Crystals that contain chlorine: calculated minimum direct gaps

Here we give the minimum direct gaps for 8 crystals that contain chlorine. These are calculated values, obtained with PW91 in GPAW. All calculations start from structures previously relaxed with PBE+D3(BJ). The mean atomic mass is not a calculated result. It follows directly from the chemical formula.

| crystal | structure | mean atomic mass (u) | minimum direct gap (eV) |
|---|---|---|---|
| ScTaCl8 | P2 | 51.0 | 2.1 |
| YTeCl | P6_3mc | 84.0 | 2.0 |
| LuTaCl8 | P2 | 64.0 | 2.0 |
| YTaCl8 | P2 | 55.3 | 2.0 |
| TaInCl8 | P2 | 57.9 | 2.6 |
| BiTeCl | P6_3mc | 124.0 | 1.2 |
| LaTaCl8 | P2 | 60.3 | 2.1 |
| InTeCl | P6_3mc | 92.6 | 0.8 |

The largest minimum direct gap in the table, 2.6 eV, is found for TaInCl8. At the other end, InTeCl has the smallest minimum direct gap, 0.8 eV. In this set, a higher mean atomic mass generally comes with a smaller minimum direct gap, although the relation is not strict. LaTaCl8 goes against the trend when set beside YTaCl8. Its mean atomic mass is higher, 60.3 u against 55.3 u, while its minimum direct gap is larger, 2.1 eV against 2.0 eV. Moving down the group in ScTaCl8 2.1 eV, YTaCl8 2.0 eV, LaTaCl8 2.1 eV, the minimum direct gap does not follow a single direction. The 3 crystals that contain tellurium have a mean minimum direct gap of 1.3 eV, compared with 2.2 eV for the rest.